Table of volume per atom, density, density of states near the Fermi level and formation energy for crystals of three elements

This table holds volume per atom, density, density of states near the Fermi level and formation energy for 13 crystals of three elements. The values come from PBEsol calculations run in GPAW 26.7.0.

| crystal | structure | volume per atom (Å³) | density (g/cm³) | DOS within 0.2 eV of the Fermi level (states/eV per atom) | formation energy (eV/atom) |
|---|---|---|---|---|---|
| Ta3SiGe4 | P-43m | 23.9 | 7.48 | 0.669 | 0.9308 |
| TiWN2 | P4/mmm | 9.6 | 11.18 | 0.502 | -0.9720 |
| InAgAu4 | P-6m2 | 17.9 | 15.63 | 0.280 | -0.0744 |
| GePb4C3 | Amm2 | 21.4 | 9.09 | 0.188 | 1.2865 |
| NbPbC2 | P-3m1 | 16.3 | 8.23 | 0.364 | 0.7591 |
| La2Zn3Pt3 | Amm2 | 19.6 | 11.22 | 0.576 | -0.6444 |
| TiW2N3 | I4/mmm | 9.8 | 12.90 | 0.531 | -0.6242 |
| YNiSi3 | Cmmm | 16.0 | 4.82 | 0.275 | -0.7794 |
| HfTa2C3 | P-3m1 | 11.4 | 14.04 | 0.275 | -0.8102 |
| In2BiSb | P2_1/m | 28.2 | 8.24 | 0.266 | 0.0014 |
| CoNi3Ge4 | Pm | 13.0 | 8.38 | 0.333 | -0.3686 |
| ZrNiSi2 | P4/mmm | 14.1 | 6.05 | 0.469 | -0.5673 |
| Al2CoNi | Cmmm | 11.6 | 6.15 | 0.633 | -0.6235 |

The highest formation energy in the table belongs to GePb4C3, at 1.2865 eV/atom. At the other end is TiWN2, with -0.9720 eV/atom. In most pairs, the crystal with the larger volume per atom also has the higher formation energy. Compare La2Zn3Pt3 with CoNi3Ge4. With 19.6 Å³, La2Zn3Pt3 has a larger volume per atom than CoNi3Ge4 (13.0 Å³), and still its formation energy of -0.6444 eV/atom is lower than that of CoNi3Ge4, which is -0.3686 eV/atom.